Density and volume per atom computed for a set of crystals of space group R-3m that contain nitrogen

The table lists the density and volume per atom of 8 crystals of space group R-3m that contain nitrogen, calculated with LDA in VASP. Unlike the other columns, the mean atomic mass is not calculated but taken from the formula. With LDA, calculated volumes usually come out slightly too small. This makes the densities slightly too high.

| crystal | mean atomic mass (u) | density (g/cm³) | volume per atom (Å³) |
|---|---|---|---|
| Hf3N2 | 112.70 | 14.1 | 13.3 |
| CsSe2N | 76.21 | 5.7 | 22.1 |
| HfTaN2 | 96.86 | 15.1 | 10.7 |
| GeCN2 | 28.16 | 3.8 | 12.4 |
| MgIn2N2 | 56.39 | 6.7 | 14.0 |
| TaCuN2 | 68.13 | 9.4 | 12.0 |
| Mg2NCl | 24.52 | 3.1 | 13.3 |
| CaIrN2 | 65.08 | 9.7 | 11.1 |

Most crystals with a higher mean atomic mass also show a higher density. An exception appears when CsSe2N is compared with CaIrN2. With a mean atomic mass of 76.21 u against 65.08 u, CsSe2N has the higher mean atomic mass, while its density (5.7 g/cm³) is lower than that of CaIrN2 (9.7 g/cm³). CsSe2N and CaIrN2 differ in both mean atomic mass and volume per atom. CsSe2N has the heavier atoms. Its volume per atom, 22.1 Å³ against 11.1 Å³, is also larger. The volume difference is the larger effect, so CsSe2N is the less dense crystal. The highest density in the table belongs to HfTaN2, at 15.1 g/cm³, and the lowest to Mg2NCl, at 3.1 g/cm³.